**Maximum atomic spin moment and degree of spin polarisation near the Fermi level for a set of crystals of two elements**

Listed below are 9 crystals of two elements with their maximum atomic spin moment and degree of spin polarisation near the Fermi level. The values were calculated in SIESTA 5.4.2 at the PW91 level. The geometries used here came from an earlier relaxation with PBEsol.

```
crystal             max. spin moment of an atom (μB)  degree of spin polarisation (%)
Fe3Co (P4/mmm)                                 2.590                            14.53
Co3W (P6_3/mmc)                                0.346                            15.28
MnPt3 (Cu3Au type)                             3.744                            21.73
MnFe3 (P2/m)                                   2.206                            46.19
Fe3Pt (Cu3Au type)                             2.687                            59.54
FeB (Pnma)                                     1.235                            67.26
FeNi3 (I4/mmm)                                 2.751                            67.98
MnRh (CsCl type)                               3.442                            79.47
CrO2 (P4_2/mnm)                                2.026                           100.00
```

No crystal in the table had a degree of spin polarisation near the Fermi level above that of CrO2, which was 100.00 %, or below that of Fe3Co, which was 14.53 %. The degrees of spin polarisation near the Fermi level did not follow the maximum atomic spin moments in any clear way.